Table: bulk modulus, elastic constant C11 and Young's modulus for crystals that contain platinum

The following table gives the bulk modulus, elastic constant C11 and Young's modulus of 9 crystals that contain platinum. Every value in it was calculated with PET-OMat-S in UPET.

\begin{tabular}{lrrr}
\hline
crystal & bulk modulus (GPa) & C11 (GPa) & Young's modulus (GPa) \\
\hline
LaMg2Pt9 (R-3m) & 160.9 & 242.12 & 85 \\
Sc4Ga2PtIr (R-3m) & 111.2 & 172.22 & 105 \\
Al4CoNiPt2 (I4mm) & 159.8 & 232.99 & 132 \\
Pt9Re (P-6m2) & 254.4 & 326.77 & 134 \\
CuAgPt (P3m1) & 151.0 & 255.12 & 144 \\
TiCoPtMo (F-43m) & 195.4 & 234.53 & 152 \\
Ti2CrPt (Heusler) & 182.2 & 293.27 & 197 \\
MnFeNi3Pt3 (P-4m2) & 178.5 & 248.73 & 220 \\
AlPtIr (P3m1) & 213.6 & 353.56 & 243 \\
\hline
\end{tabular}

Broadly, I see elastic constant C11 and bulk modulus rising and falling together here, in the sense that a higher elastic constant C11 tends to come with a higher bulk modulus. I would point to CuAgPt and TiCoPtMo as a case that goes against this. Although CuAgPt has the higher elastic constant C11 (255.12 GPa, compared with 234.53 GPa), its bulk modulus (151.0 GPa) is lower than that of TiCoPtMo (195.4 GPa).